Using SIESTA 5.4.2 with PBEsol, we computed the effective electron mass and band gap for a set of 7 crystals of four elements, listed in the table that follows. We took structures that had already been relaxed with r2SCAN. Mean atomic masses are included for reference. They come from the formulas, not from the calculations.

```
crystal               electron mass (mₑ)  mean atomic mass (u)  band gap (eV)
ZrHf2SnS8 (I-42m)                  0.512                  68.6            0.9
Zn5TeSeS3 (Imm2)                   0.128                  63.0            1.2
Hf2GeSnO8 (P2)                     0.486                  56.4            3.1
Sr2ZrHfO6 (P4/mmm)                 0.485                  54.1            3.3
Sr2HfSiO6 (Fm-3m)                  0.661                  47.8            4.2
LaTiNO2 (I2_12_12_1)               1.200                  46.6            1.3
K3Mg2CdF9 (P-3m1)                  0.592                  30.0            5.4
```

The band gap spans from 0.9 eV for ZrHf2SnS8 up to 5.4 eV for K3Mg2CdF9. There is a general tendency for a higher mean atomic mass to come with a smaller band gap, with some exceptions. Not every crystal fits, though. Sr2ZrHfO6 has a mean atomic mass of 54.1 u against 46.6 u for LaTiNO2, but its band gap, at 3.3 eV, is larger than the 1.3 eV of LaTiNO2.

Measured band gaps are usually larger than those calculated with PBEsol.